### Crystals that contain silicon and their calculated band gaps

Calculated values of the band gaps for 9 crystals that contain silicon are summarized below. The calculations used HSE06 as implemented in VASP. The crystal structures had been relaxed with PBE before these calculations. The mean atomic mass is given for reference and follows from the formula, not from the calculations.

```
crystal     structure  mean atomic mass (u)  band gap (eV)
Si7Sn              Pm                  39.4           0.48
Si3Ge13          P3m1                  64.3           0.70
Si3Ge            Cmcm                  39.2           1.10
Si2PbC3          Imm2                  49.9           1.54
HfSiO4           Cmmm                  45.1           3.44
Zn2SiSnO6          Cm                  37.4           3.56
Si3N4           Fd-3m                  20.0           4.67
BaSc2Si2O8      P-3c1                  31.6           6.08
HfSi2O6            C2                  36.7           6.72
```

The band gap ranges from 0.48 eV for Si7Sn to 6.72 eV for HfSi2O6. Crystals with a larger band gap tend to have a lower mean atomic mass, although the trend is not strict. Compared with Si7Sn, Si2PbC3 has a larger band gap (1.54 eV versus 0.48 eV) but a mean atomic mass that is higher (49.9 u versus 39.4 u), contrary to the general tendency. Averaged over the 4 crystals that contain oxygen, the band gap is 4.95 eV. For the remaining crystals, the average is 1.70 eV.